For each of 10 crystals that contain platinum the table gives volume per atom and Fermi velocity from PBEsol calculations run in VASP.

```
crystal      structure  volume per atom (Å³)  mean Fermi velocity (×10⁵ m/s)
PtGeTeSe           R3m                 20.79                           9.267
VGaPt2         Heusler                 14.60                           2.605
CuAuPt2        Heusler                 14.78                           3.230
NiPtMo            Imm2                 13.47                           4.238
PdPtW             Imm2                 14.78                           5.113
ZnPtSi    half-Heusler                 16.18                          10.161
PtPbTeSe           R3m                 24.94                           7.194
CuHgPt2        Heusler                 15.39                           7.801
CoPd2Pt           P2/m                 13.82                           2.762
NbPt         CsCl type                 16.54                           4.579
```

A larger volume per atom generally goes with a higher Fermi velocity here, though not in every case. The tendency fails for PtPbTeSe compared with ZnPtSi. Its volume per atom is larger (24.94 Å³ against 16.18 Å³), but its Fermi velocity is lower (7.194 ×10⁵ m/s against 10.161 ×10⁵ m/s). No crystal in the table exceeds PtPbTeSe in volume per atom (24.94 Å³), and none falls below NiPtMo (13.47 Å³).